Band gap, surface energy and electron affinity of films that contain gallium

This table covers 14 films that contain gallium. Listed are band gap, surface energy and electron affinity, calculated at the PBE level with VASP.

| crystal | crystal structure | film | band gap (eV) | surface energy (J/m²) | electron affinity (eV) |
|---|---|---|---|---|---|
| GaInBAs3(11-20) | P3m1 | 5.9 Å | 0.20 | 0.3 | 4.6 |
| NbGaC2(10-10) | P6_3mc | 5.9 Å | 0.23 | 1.5 | 3.3 |
| GaAlN2(10-10) | R-3m | 3.4 Å | 0.25 | 1.9 | 4.9 |
| Al2Ga3As5(100) | Imm2 | 6.1 Å | 0.35 | 0.7 | 4.8 |
| GaInBiAs(11-20) | R3m | 8.9 Å | 0.49 | 0.3 | 3.9 |
| GaBP2(11-20) | P3m1 | 8.8 Å | 0.63 | 0.4 | 4.3 |
| GaInAsP(010) | Pmc2_1 | 7.2 Å | 1.08 | 0.5 | 3.8 |
| Ga3As2P(100) | Imm2 | 8.0 Å | 1.14 | 0.6 | 3.9 |
| Ga4InAs2P3(11-20) | R3m | 8.0 Å | 1.24 | 0.5 | 3.9 |
| Ga5InAs3P3(10-10) | P31m | 12.0 Å | 1.26 | 0.5 | 3.9 |
| GaPSe4(100) | I-4 | 12.0 Å | 1.32 | 0.3 | 4.5 |
| Al2GaP3(11-20) | P3m1 | 7.8 Å | 1.38 | 0.8 | 4.3 |
| GaP(11-20) | wurtzite | 11.6 Å | 1.51 | 0.6 | 3.9 |
| ScGaO3(100) | Pnma | 5.4 Å | 2.39 | 1.3 | 3.5 |

Across these crystals, electron affinity and surface energy vary without a clear connection. Averaged over the 3 crystals that contain aluminium, surface energy is 1.1 J/m². Over the other crystals it is 0.6 J/m².